**Calculated minimum direct gaps of crystals that contain nitrogen**

We calculated the minimum direct gaps of 7 crystals that contain nitrogen with GLLB-SC as implemented in GPAW, and the table that follows reports the values obtained. The crystal structures were taken from an earlier relaxation with PBE. The mean atomic mass in the table is not a result of the calculations but follows directly from the chemical formula.

```json
[
  {"crystal": "Si3N4", "structure": "P31c", "mean atomic mass (u)": 20, "minimum direct gap (eV)": 7.4},
  {"crystal": "ScAl7N8", "structure": "Pm", "mean atomic mass (u)": 22, "minimum direct gap (eV)": 6.1},
  {"crystal": "BaSiN2", "structure": "Cmce", "mean atomic mass (u)": 48, "minimum direct gap (eV)": 5.6},
  {"crystal": "Al7InN8", "structure": "Pm", "mean atomic mass (u)": 26, "minimum direct gap (eV)": 4.2},
  {"crystal": "HfSiGeN4", "structure": "Pm", "mean atomic mass (u)": 48, "minimum direct gap (eV)": 3.7},
  {"crystal": "YGaN2", "structure": "I4_1/amd", "mean atomic mass (u)": 47, "minimum direct gap (eV)": 3.4},
  {"crystal": "ScGaIn2N4", "structure": "P3m1", "mean atomic mass (u)": 50, "minimum direct gap (eV)": 1.7}
]
```

Crystals with a larger minimum direct gap tend to have a lower mean atomic mass, although the trend is not strict. An exception to the trend appears when BaSiN2 is compared with YGaN2. The minimum direct gap of BaSiN2, 5.6 eV, is larger than that of YGaN2, 3.4 eV, and still its mean atomic mass is higher, 48 u against 47 u. At the upper end of the minimum direct gap values stands Si3N4 with 7.4 eV, and at the lower end stands ScGaIn2N4 with 1.7 eV.